Here we look at 6 crystals of space group Im-3m that contain osmium. For each of them the table gives the bulk modulus and lattice parameter a, calculated with PET-OMAD-S in UPET 0.3.1.

\begin{tabular}{lrr}
\hline
crystal & bulk modulus (GPa) & a (Å) \\
\hline
Al4NiOs3 & 217 & 5.935 \\
Al4Co3Os & 195 & 5.753 \\
Al4CoOs3 & 223 & 5.922 \\
Al4RuOs3 & 228 & 5.977 \\
Al4Ru3Os & 213 & 5.958 \\
Al4Ni3Os & 178 & 5.808 \\
\hline
\end{tabular}

There is a tendency in the table for the lattice parameter a to be larger where the bulk modulus is higher. Al4CoOs3 and Al4Ru3Os are one example that goes against this tendency. Al4CoOs3 has the higher bulk modulus (223 GPa against 213 GPa), but its lattice parameter a is smaller: 5.922 Å against 5.958 Å. Among the crystals in the table, Al4RuOs3 has the largest lattice parameter a (5.977 Å), and Al4Co3Os has the smallest lattice parameter a (5.753 Å).